Using r2SCAN+D3(BJ)-ATM in the unnamed plane-wave code, we computed the outward shift of the neighbours, defect formation energy and maximum shift of a host atom of 8 point defects in crystals that contain selenium. The table summarizes these results.

<table>
<tr><th>crystal</th><th>crystal structure</th><th>defect</th><th>mean outward shift of neighbours (Å)</th><th>defect formation energy (eV)</th><th>max. shift of a host atom (Å)</th></tr>
<tr><td>Zr3TiTe7Se</td><td>P3m1</td><td>Se-on-Te antisite (site 7 of 7), cell of 36 atoms</td><td>−0.12</td><td>−0.445</td><td>0.1</td></tr>
<tr><td>In4SeS5</td><td>C2</td><td>Se-on-S antisite (site 1 of 3), cell of 40 atoms</td><td>0.07</td><td>0.360</td><td>0.1</td></tr>
<tr><td>TaMoSe2S2</td><td>P-6m2</td><td>S vacancy, cell of 23 atoms</td><td>0.18</td><td>2.992</td><td>0.4</td></tr>
<tr><td>Ga8Se5S3</td><td>P3m1</td><td>Se vacancy (site 5 of 5), cell of 47 atoms</td><td>−0.35</td><td>3.009</td><td>0.4</td></tr>
<tr><td>Ga3InSeS3</td><td>P3m1</td><td>Se vacancy, cell of 31 atoms</td><td>−0.18</td><td>3.034</td><td>0.2</td></tr>
<tr><td>Mo2SeS3</td><td>P3m1</td><td>S vacancy (site 3 of 3), cell of 23 atoms</td><td>−0.02</td><td>3.471</td><td>0.0</td></tr>
<tr><td>Sc4SeS5</td><td>–</td><td>S vacancy (site 1 of 5), sheet, cell of 29 atoms</td><td>0.07</td><td>3.718</td><td>0.2</td></tr>
<tr><td>Zn5Cd2Se2S5</td><td>R3m</td><td>Zn vacancy (site 1 of 5), cell of 41 atoms</td><td>−0.01</td><td>4.502</td><td>0.3</td></tr>
</table>

The table gives no clear link between the maximum shift of a host atom and the outward shift of the neighbours. The outward shift of the neighbours reaches its maximum of 0.18 Å for the S vacancy in TaMoSe2S2. Its minimum, −0.35 Å, belongs to the Se vacancy in Ga8Se5S3.